For 11 crystals of three elements, the table gives the density and volume per atom obtained from SevenNet-0 calculations in SevenNet 0.13.0.

| crystal | structure | density (g/cm³) | volume per atom (Å³) |
|---|---|---|---|
| Ag4BrCl3 | Pm-3m | 5.6 | 22.992 |
| CaPd2Ge2 | I4/mmm | 6.8 | 19.365 |
| ThSeO | P4/nmm | 9.4 | 19.355 |
| ZrTiS4 | P2_1 | 3.9 | 19.030 |
| InNiAu | P3m1 | 12.3 | 16.722 |
| TaNbO5 | Pmm2 | 5.8 | 14.415 |
| Ta2Sn2O7 | Fd-3m | 7.6 | 14.079 |
| MgV2O6 | C2/m | 2.9 | 13.983 |
| MnCoGe | P6_3/mmc | 8.3 | 12.371 |
| TaAlO4 | Cmc2_1 | 6.1 | 12.241 |
| MnAs2O6 | P-31m | 5.0 | 11.008 |

Of all entries, Ag4BrCl3 shows the largest volume per atom and MnAs2O6 the smallest, with 22.992 Å³ and 11.008 Å³ respectively. Between the density and the volume per atom, no clear relation can be seen in these results. To obtain the density, the mean atomic mass is divided by the volume per atom. For a mass in u and a volume in Å³, a factor of 1.6605 converts the result to g/cm³. The 6 crystals that contain oxygen have a mean volume per atom of 14.180 Å³, the others one of 18.096 Å³.